Crystals that contain phosphorus: minimum optical phonon frequency and mean nearest-neighbour distance

We calculate the minimum optical phonon frequency and mean nearest-neighbour distance of 9 crystals that contain phosphorus with PBE+D3(BJ), using CP2K 2026.2, and collect the results below.

```json
[
  {"crystal": "Cd2PCl", "structure": "R3m", "min. optical phonon at Γ (cm⁻¹)": 31, "mean nearest-neighbour distance (Å)": 2.55},
  {"crystal": "Rb4PBr", "structure": "P-6m2", "min. optical phonon at Γ (cm⁻¹)": 37, "mean nearest-neighbour distance (Å)": 3.41},
  {"crystal": "In2PN", "structure": "Pmn2_1", "min. optical phonon at Γ (cm⁻¹)": 41, "mean nearest-neighbour distance (Å)": 2.28},
  {"crystal": "In4AsP3", "structure": "Amm2", "min. optical phonon at Γ (cm⁻¹)": 45, "mean nearest-neighbour distance (Å)": 2.57},
  {"crystal": "CdHgPCl", "structure": "Pmm2", "min. optical phonon at Γ (cm⁻¹)": 50, "mean nearest-neighbour distance (Å)": 2.53},
  {"crystal": "Al3As2P", "structure": "P3m1", "min. optical phonon at Γ (cm⁻¹)": 67, "mean nearest-neighbour distance (Å)": 2.41},
  {"crystal": "Al2AsP", "structure": "P3m1", "min. optical phonon at Γ (cm⁻¹)": 86, "mean nearest-neighbour distance (Å)": 2.39},
  {"crystal": "Al2AsP", "structure": "R3m", "min. optical phonon at Γ (cm⁻¹)": 89, "mean nearest-neighbour distance (Å)": 2.39},
  {"crystal": "Ga4SbPN2", "structure": "I-42m", "min. optical phonon at Γ (cm⁻¹)": 96, "mean nearest-neighbour distance (Å)": 2.17}
]
```

In general, where the minimum optical phonon frequency is higher, the mean nearest-neighbour distance is smaller. Compare Al3As2P and In2PN. The minimum optical phonon frequency of Al3As2P is higher, 67 cm⁻¹ against 41 cm⁻¹, yet its mean nearest-neighbour distance of 2.41 Å is larger than the 2.28 Å of In2PN. Crystals that contain aluminium, 3 in all, average 81 cm⁻¹ in minimum optical phonon frequency, against 50 cm⁻¹ for the remainder. The minimum optical phonon frequency ranges from 31 cm⁻¹ for Cd2PCl up to 96 cm⁻¹ for Ga4SbPN2.